**Results for crystals of space group Fd-3m: Drude plasma energy, product of resistivity and mean free path and volume per atom**

Calculations with r2SCAN in the unnamed code give the Drude plasma energy, product of resistivity and mean free path and volume per atom of 9 crystals of space group Fd-3m. The table collects the results.

\begin{tabular}{lrrr}
\hline
crystal & Drude plasma energy (eV) & resistivity × mean free path (×10⁻¹⁶ Ω m²) & volume per atom (Å³) \\
\hline
TiW & 6.88 & 5.09 & 16.04 \\
VW & 7.30 & 5.78 & 14.57 \\
TaW & 7.89 & 6.42 & 16.76 \\
WMo & 7.48 & 8.33 & 15.78 \\
LiZn & 8.06 & 8.51 & 14.17 \\
LiCd & 7.46 & 10.15 & 18.57 \\
NaPd & 4.48 & 15.64 & 17.73 \\
NaAu & 5.21 & 16.16 & 19.72 \\
NaIn & 2.93 & 45.59 & 24.59 \\
\hline
\end{tabular}

At the top of the range lies NaIn, with a volume per atom of 24.59 Å³. At the bottom lies LiZn, with 14.17 Å³. On the whole, the product of resistivity and mean free path is larger where the volume per atom is larger. This is a tendency, not a law. Compare TiW and LiZn. The volume per atom of TiW is larger, at 16.04 Å³ against 14.17 Å³. Yet its product of resistivity and mean free path is smaller: 5.09 ×10⁻¹⁶ Ω m² against 8.51 ×10⁻¹⁶ Ω m². Consider the 3 crystals that contain sodium. Their mean volume per atom is 20.68 Å³. The remaining crystals average 15.98 Å³.